**Volume per atom and density across crystals that contain silicon**

For 9 crystals that contain silicon, volume per atom and density were calculated with PBEsol in VASP 6.6.1 and are tabulated below.

```
crystal,structure,volume per atom (Å³),density (g/cm³)
ZrHfTiPdSi4,Pm,15.7,7.089
TiSiC2,P-4m2,11.6,3.568
K2Si4O9,P-1,16.1,2.307
Ti2TaVSi6Ge2,C2,14.0,6.346
La2Sc2Si3,P-6m2,28.1,3.817
Cd4SiGe3As4P4,P1,23.2,5.002
SiGe4Sn,Imm2,24.1,5.016
LaNbSi2O8,I-4m2,11.8,4.883
SnSiO4,P-42_1m,9.9,5.880
```

The density is highest for ZrHfTiPdSi4, at 7.089 g/cm³, and lowest for K2Si4O9, at 2.307 g/cm³. Sorting by volume per atom reveals no consistent pattern in the density. Density is the mean atomic mass divided by the volume per atom. With mass in u and volume in Å³, multiplying by 1.6605 gives g/cm³.